The table gives calculated values for 16 films with (100) faces. It shows the minimum direct gap and mean nearest-neighbour distance. We used PBEsol in GPAW for all of them.

| crystal | crystal structure | film | minimum direct gap (eV) | mean nearest-neighbour distance (Å) |
|---|---|---|---|---|
| Cd2PbS3(100) | Imm2 | 8.4 Å | 1.8 | 2.530 |
| Ag2S(100) | Cmcm | 7.0 Å | 1.2 | 2.409 |
| Al5As2P3(100) | Imm2 | 7.9 Å | 1.3 | 2.361 |
| AlInO3(100) | C2/m | 12.6 Å | 2.6 | 1.854 |
| Al5As4P(100) | Imm2 | 8.0 Å | 1.2 | 2.403 |
| TiO2(100) | rutile | 4.6 Å | 3.3 | 1.818 |
| SnSiO4(100) | I-4 | 7.9 Å | 3.1 | 1.690 |
| Cd2HgSe2S(100) | Imm2 | 8.5 Å | 1.1 | 2.542 |
| NaZnAs(100) | P4/nmm | 10.3 Å | 0.2 | 2.663 |
| ZrTiO4(100) | C2 | 9.7 Å | 3.1 | 1.886 |
| RbTlO(100) | P4/nmm | 7.6 Å | 1.2 | 2.285 |
| NaGeNO(100) | Pca2_1 | 5.6 Å | 2.2 | 1.869 |
| AlInBAs3(100) | Imm2 | 3.8 Å | 0.6 | 2.256 |
| Zn3SeS2(100) | Imm2 | 3.9 Å | 2.7 | 2.264 |
| TaPO5(100) | P4/nmm | 6.5 Å | 3.1 | 1.641 |
| Si2Ge2SnC(100) | Imm2 | 3.6 Å | 0.8 | 2.135 |

TiO2(100) has the largest minimum direct gap in the table, at 3.3 eV. NaZnAs(100) has the smallest minimum direct gap, at 0.2 eV. Crystals with a larger minimum direct gap mostly have a smaller mean nearest-neighbour distance. This is a trend, not a strict rule.

Compare Cd2PbS3(100) with AlInBAs3(100). The minimum direct gap is larger for Cd2PbS3(100) (1.8 eV) than for AlInBAs3(100) (0.6 eV). But the mean nearest-neighbour distance of Cd2PbS3(100) (2.530 Å) is larger than that of AlInBAs3(100) (2.256 Å). The 7 crystals that contain oxygen have a mean minimum direct gap of 2.7 eV. For the rest, the mean is 1.2 eV.